**A table of crystals that contain indium: band gaps**

Using HSE06 in VASP, we calculated the band gaps of 12 crystals that contain indium, and the results are collected in the table below. The structures used here come from an earlier relaxation with PBEsol, a different method from the one used for the values. The mean atomic mass in the table is not a calculated result, but follows directly from each formula.

\begin{tabular}{lrr}
\hline
crystal & mean atomic mass (u) & band gap (eV) \\
\hline
NbInO4 (Cmmm) & 45.29 & 3.5 \\
Al3InN4 (Pm-3m) & 31.47 & 3.2 \\
Al2InN3 (P3m1) & 35.13 & 2.3 \\
YSc4In3N8 (Pm) & 45.33 & 2.3 \\
Al2GaInN4 (R3m) & 36.82 & 2.2 \\
AlIn3P4 (P3m1) & 61.92 & 2.0 \\
Y2ScInN4 (R-3m) & 49.20 & 1.8 \\
In2IBr (Amm2) & 109.11 & 1.1 \\
AlIn3Sb3As (R3m) & 101.46 & 0.7 \\
Ga2In2SbAs3 (Pm) & 89.45 & 0.3 \\
In6PN5 (Cm) & 65.83 & 0.0 \\
In3P2N (P3m1) & 70.07 & 0.0 \\
\hline
\end{tabular}

Among the 3 crystals that contain phosphorus, the mean band gap comes to 0.7 eV, whereas the other crystals average 1.9 eV. A larger band gap tends to go with a lower mean atomic mass in this table. The trend is not without exceptions. The band gap of In2IBr is larger than that of In6PN5, 1.1 eV compared with 0.0 eV, but the mean atomic mass of In2IBr is higher: 109.11 u against 65.83 u. These results do not reveal whether each crystal can be produced in practice. A few of them exist only on paper.